Data set of films with (100) faces with ionisation energy, electron affinity and band gap

With HISS in the unnamed plane-wave code, the ionisation energy, electron affinity and band gap were calculated for 8 films with (100) faces. The table collects the results. Before these calculations, the crystal structures had been relaxed with r2SCAN.

\begin{tabular}{lrrrrr}
\hline
crystal & crystal structure & film & ionisation energy (eV) & electron affinity (eV) & band gap (eV) \\
\hline
V2O5(100) & Pmmn & 7.1 Å & 9.5 & 5.334 & 4.18 \\
Ag2S3(100) & Fdd2 & 12.0 Å & 6.4 & 4.079 & 2.36 \\
RhP2(100) & P2\_1/c & 15.8 Å & 5.8 & 5.327 & 0.44 \\
FeAsSe(100) & P2\_1/c & 10.7 Å & 5.7 & 4.269 & 1.38 \\
MgNb2S4(100) & Pnnm & 5.7 Å & 4.5 & 3.699 & 0.80 \\
Mg4NiO5(100) & C2/m & 12.8 Å & 4.5 & 3.468 & 0.98 \\
CaPdBN(100) & P4/nmm & 9.3 Å & 3.1 & 2.800 & 0.34 \\
BaSrCa2Sb2O(100) & I4mm & 9.6 Å & 2.8 & 2.091 & 0.70 \\
\hline
\end{tabular}

At the top end of the band gap range stands V2O5(100) with 4.18 eV. The bottom end is CaPdBN(100) with 0.34 eV. On the whole, band gap follows ionisation energy: where the ionisation energy is higher, the band gap tends to be larger. One exception is RhP2(100): its ionisation energy is higher than that of Mg4NiO5(100) (5.8 eV against 4.5 eV), yet its band gap is smaller, at 0.44 eV against 0.98 eV.